### Computed minimum direct gap, lattice parameter c and effective electron mass of crystals of space group I-42d that contain nitrogen

The table below lists the minimum direct gap, lattice parameter c and effective electron mass of 6 crystals of space group I-42d that contain nitrogen, all calculated with PBE in Quantum ESPRESSO 7.5.

\begin{tabular}{lrrr}
\hline
crystal & minimum direct gap (eV) & c (Å) & electron mass (mₑ) \\
\hline
Ge2SiN4 & 2.45 & 6.663 & 0.29 \\
MgSnN2 & 1.00 & 9.647 & 0.13 \\
LiPN2 & 4.65 & 7.322 & 0.46 \\
Ti2SiN4 & 1.25 & 6.345 & 0.95 \\
Zr2SiN4 & 1.58 & 6.708 & 0.66 \\
Hf2SiN4 & 1.78 & 6.630 & 0.56 \\
\hline
\end{tabular}

- Among the crystals listed, Ti2SiN4 has the largest effective electron mass, at 0.95 mₑ, while MgSnN2 has the smallest, at 0.13 mₑ.
- A larger lattice parameter c usually goes with a smaller effective electron mass in this table.
- One departure concerns LiPN2 and Ge2SiN4. The lattice parameter c is 7.322 Å for LiPN2 and 6.663 Å for Ge2SiN4, while the effective electron mass is 0.46 mₑ and 0.29 mₑ respectively, so the effective electron mass of LiPN2 is larger despite the larger lattice parameter c.
- A consistent decrease of the effective electron mass is seen down the group: Ti2SiN4 0.95 mₑ, Zr2SiN4 0.66 mₑ, Hf2SiN4 0.56 mₑ.
- With lattice parameters c of 6.663 Å and 6.708 Å, Ge2SiN4 and Zr2SiN4 are nearly alike in this respect, but their effective electron masses, 0.29 mₑ and 0.66 mₑ, are clearly apart.